The table lists 9 elemental crystals. For each one it gives the maximum atomic spin moment and mean nearest-neighbour distance. All values were calculated with PBEsol in VASP.

| crystal | structure | max. spin moment of an atom (μB) | mean nearest-neighbour distance (Å) |
|---|---|---|---|
| Er | fcc | 2.3 | 3.500 |
| Er | hcp | 2.4 | 3.499 |
| Gd | hcp | 7.0 | 3.515 |
| Ni | P6_3/mmc | 0.6 | 2.445 |
| Ni | P6/mmm | 0.6 | 2.303 |
| Pr | fcc | 1.6 | 3.178 |
| Rh | bcc | 0.4 | 2.624 |
| Co | bcc | 1.7 | 2.391 |
| Ni | Cmcm | 0.6 | 2.367 |

- Gd has the largest maximum atomic spin moment in the table, at 7.0 μB. Rh has the smallest, at 0.4 μB.
- As a rule, the maximum atomic spin moment goes up with the mean nearest-neighbour distance. It is a tendency, not a law.
- Not every crystal fits. Rh has a larger mean nearest-neighbour distance than Ni (P6/mmm), 2.624 Å against 2.303 Å. Yet its maximum atomic spin moment is smaller, 0.4 μB against 0.6 μB.